Below are band gap and mean nearest-neighbour distance for 8 films that contain oxygen. All values come from r2SCAN calculations run in the unnamed plane-wave code.

```
crystal        crystal structure                    film  band gap (eV)  mean nearest-neighbour distance (Å)
CaO2(010)                   C2/c                   7.1 Å           3.14                                 1.75
V2Cd2O7(110)                C2/m                  11.1 Å           3.09                                 1.80
Li2O(311)           antifluorite                   9.7 Å           3.04                                 1.85
HfVO4(010)                  Cmmm                  13.2 Å           0.00                                 1.92
CaVO3(100)                  Pnma                   8.0 Å           0.00                                 1.93
W3SO5(110)                     –  10 Å, S at the surface           0.00                                 2.00
BaNiO3(11-20)             P6_3mc                   8.4 Å           1.01                                 2.01
Zr3O2(10-11)                R-3c                  11.5 Å           0.00                                 2.20
```

For most crystals, the larger the band gap, the smaller the mean nearest-neighbour distance. Compare BaNiO3(11-20) and HfVO4(010). With 1.01 eV, the band gap of BaNiO3(11-20) is larger than the 0.00 eV of HfVO4(010), yet its mean nearest-neighbour distance, 2.01 Å, is larger than 1.92 Å.